### Elastic constant C13, transverse speed of sound, elastic constant C12 and mean nearest-neighbour distance across crystals that contain cobalt

For 17 crystals that contain cobalt I calculated the elastic constant C13, transverse speed of sound, elastic constant C12 and mean nearest-neighbour distance with EAM, using LAMMPS, and collected the results below.

```
crystal            C13 (GPa)  transverse speed of sound (km/s)  C12 (GPa)  mean nearest-neighbour distance (Å)
CoNi2Pt12 (I4/m)         247                             1.944     228.09                                2.681
FeCo3Pt4 (P-4m2)         201                             1.975     202.55                                2.570
Co6NiPt (P-6m2)          137                             2.433     164.99                                2.501
Co5Ni2Pt3 (P3m1)         138                             2.093     164.85                                2.519
CoNi2Pt2 (R3m)           140                             1.963     163.94                                2.545
Co5Ni4Pt (P3m1)          114                             2.458     155.06                                2.490
CoCu3Pt2 (P3m1)          100                             1.792     135.45                                2.549
Co2Ni3Pd (P3m1)          107                             2.612     126.58                                2.503
CoNiPd (P3m1)            105                             2.377     122.65                                2.534
CoCu (WC type)            72                             2.624     120.52                                2.520
CoNi2Pd (R3m)            103                             2.493     119.94                                2.513
Co5CuAg6 (P3m1)           94                             2.167     118.61                                2.635
Co2Ni2Cu (R-3m)           91                             2.834     117.91                                2.493
CoNiPd4 (P4/nmm)         163                             2.248     115.76                                2.630
CoNiCu2 (R-3m)            72                             2.760      97.99                                2.520
Fe6CoPt (P4/mmm)         178                             2.833      96.62                                2.455
Fe2Co5Ni (P4/mmm)        150                             2.498      70.58                                2.506
```

Co2Ni2Cu has the highest transverse speed of sound in the table at 2.834 km/s, and CoCu3Pt2 the lowest at 1.792 km/s. On the whole, transverse speed of sound goes down as mean nearest-neighbour distance goes up: where the mean nearest-neighbour distance is larger, the transverse speed of sound tends to be lower.

CoNiCu2 and Co6NiPt go against this. CoNiCu2 has the larger mean nearest-neighbour distance of the two (2.520 Å against 2.501 Å), yet its transverse speed of sound is higher: 2.760 km/s against 2.433 km/s. The same thing happens with CoCu and Co5Ni4Pt. With 2.520 Å, CoCu has the larger mean nearest-neighbour distance (against 2.490 Å for Co5Ni4Pt), but its transverse speed of sound is higher: 2.624 km/s against 2.458 km/s.